**Effective electron mass and minimum direct gap of crystals that contain scandium**

Here are 8 crystals that contain scandium with their effective electron mass and minimum direct gap. The values were calculated with vdW-DF, using SIESTA 5.4.2.

```
crystal           structure  electron mass (mₑ)  minimum direct gap (eV)
YScIn2N4               Fmmm                0.17                    1.093
YSc3AlN5                 Cm                0.30                    1.403
ScBN2                  Pmma                0.37                    1.357
Sc3AlGaN5                Cm                0.43                    1.615
Sc3AlInN5                Cm                0.53                    1.704
ScAlO3     cubic perovskite                0.67                    2.214
NaScO2             I4_1/amd                0.88                    3.494
ScAl3O6                  R3                2.84                    5.086
```

The effective electron mass ranges from 0.17 mₑ for YScIn2N4 up to 2.84 mₑ for ScAl3O6. As a rough guide, the crystals whose minimum direct gap is larger are mostly also the ones whose effective electron mass is larger. An example that does not fit is YSc3AlN5, whose minimum direct gap of 1.403 eV is larger than the 1.357 eV of ScBN2, while its effective electron mass, at 0.30 mₑ, is smaller than the 0.37 mₑ of ScBN2.